Using SIESTA 5.4.2 with PBE, the ionisation energy, electron affinity and minimum direct gap were calculated for 16 films that contain tellurium. The table below shows what came out. The crystal structures used here were relaxed beforehand with a different method, PBEsol.

```
crystal            crystal structure    film  ionisation energy (eV)  electron affinity (eV)  minimum direct gap (eV)
GeSb2Te2Se2(0001)               R-3m  13.0 Å                    4.09                     3.6                    0.619
Cd5TeSeS3(11-20)                 R3m   4.2 Å                    5.64                     3.3                    2.347
Zn2HgTe2Se(11-20)               P3m1   6.4 Å                    5.13                     3.4                    1.738
Pb5Te4Se(11-20)                 R-3m   9.0 Å                    4.62                     3.7                    1.057
Na2Li2TeSe(11-20)                R3m   9.4 Å                    4.26                     1.8                    2.423
HgPb3Te3Se(010)                 Amm2   6.1 Å                    4.39                     3.8                    0.834
CdSiTeC(11-20)                  P3m1   7.7 Å                    4.52                     4.1                    0.703
BaTe(110)                  rock salt   9.8 Å                    3.64                     1.6                    2.259
AlCuTe2(11-20)                  P3m1   4.2 Å                    5.11                     3.2                    1.884
MgZnHgTe3(100)                  Imm2   8.9 Å                    5.19                     3.5                    1.637
HfGeTe4(110)                  Cmc2_1  11.5 Å                    4.66                     4.1                    0.633
PtTe2(10-10)               CdI2 type   3.5 Å                    4.67                     4.2                    1.226
HgTe(10-10)                 wurtzite   8.0 Å                    4.94                     3.9                    1.001
MgHgTeSe(11-20)                  R3m   6.7 Å                    5.36                     3.7                    1.671
MgCd3Te2S2(11-20)                R3m  10.8 Å                    5.38                     3.9                    1.508
MgTe(10-10)                 wurtzite  11.9 Å                    5.84                     3.2                    2.664
```

As a rule, crystals with a larger electron affinity have a smaller minimum direct gap, though the rule does not hold in every case. PtTe2(10-10) does not follow this pattern. Its electron affinity of 4.2 eV is larger than the 3.6 eV of GeSb2Te2Se2(0001), yet its minimum direct gap, 1.226 eV, is larger than that of GeSb2Te2Se2(0001) (0.619 eV). The crystal with the largest minimum direct gap is MgTe(10-10) (2.664 eV), and the one with the smallest minimum direct gap is GeSb2Te2Se2(0001) (0.619 eV).